**Crystals that contain magnesium: minimum direct gap, transverse speed of sound and volume per atom**

The table lists minimum direct gap, transverse speed of sound and volume per atom for 15 crystals that contain magnesium. All values were calculated with r2SCAN in the unnamed code.

```
crystal              structure  minimum direct gap (eV)  transverse speed of sound (km/s)  volume per atom (Å³)
MgO                  rock salt                     5.68                             6.125                 9.290
Mg4HfSiO8                F-43m                     5.24                             3.935                10.474
Mg2SnO4                   Pbam                     3.74                             4.263                11.092
NaMgF3        cubic perovskite                     7.52                             4.049                11.749
MgZnO2                    Cmmm                     2.60                             2.965                12.332
MgTa2O6                   C2/m                     5.03                             2.715                12.360
Mg2ZnCdO4                 P3m1                     1.47                             2.804                12.859
Mg2Si             antifluorite                     2.48                             5.055                21.215
NaMgAs                  P4/nmm                     1.70                             2.771                22.881
MgIn4HgS8                F-43m                     1.54                             2.276                22.959
Mg2HgSeS2                   Cm                     2.01                             2.020                24.852
Mg2Sn             antifluorite                     2.01                             3.165                25.757
Mg3Zn2Hg3Se8              Cmm2                     1.05                             1.793                26.496
RbMgBi                  P4/nmm                     0.89                             1.607                35.999
CsMgBi                  P4/nmm                     1.07                             1.427                38.685
```

Where the volume per atom is larger, the transverse speed of sound is mostly lower. Exceptions exist. Take Mg2Sn: its volume per atom, 25.757 Å³, is larger than that of MgTa2O6, 12.360 Å³. Yet its transverse speed of sound, 3.165 km/s, is higher than that of MgTa2O6, 2.715 km/s. At the top for transverse speed of sound stands MgO, with 6.125 km/s. At the bottom stands CsMgBi, with 1.427 km/s.